# How crystals of two elements compare in Fermi velocity, volume per atom and band gap

Using rVV10 as implemented in the unnamed code, we computed the Fermi velocity, volume per atom and band gap of 9 crystals of two elements, and the table shows them side by side.

| crystal | structure | mean Fermi velocity (×10⁵ m/s) | volume per atom (Å³) | band gap (eV) |
|---|---|---|---|---|
| TiTe2 | CdI2 type | 3.692 | 27.97 | 0.0 |
| CdTe | rock salt | 5.302 | 29.24 | 0.0 |
| NiO2 | fluorite | 2.479 | 8.88 | 0.0 |
| ZrTe2 | CdI2 type | 3.977 | 31.35 | 0.0 |
| AlCu | WC type | 8.595 | 13.77 | 0.0 |
| MnAu | CsCl type | 5.825 | 16.85 | 0.0 |
| TiSe2 | P-3m1 | 3.465 | 22.43 | 0.0 |
| ZnS | rock salt | 3.436 | 17.04 | 0.0 |
| CuCl2 | P4/mmm | 3.814 | 25.10 | 0.0 |

Knowing the Fermi velocity of a crystal here says little about its volume per atom. Across the table, volumes per atom run from 8.88 Å³ for NiO2 to 31.35 Å³ for ZrTe2. A mean volume per atom of 29.52 Å³ for the 3 crystals that contain tellurium stands against 17.34 Å³ for all the others.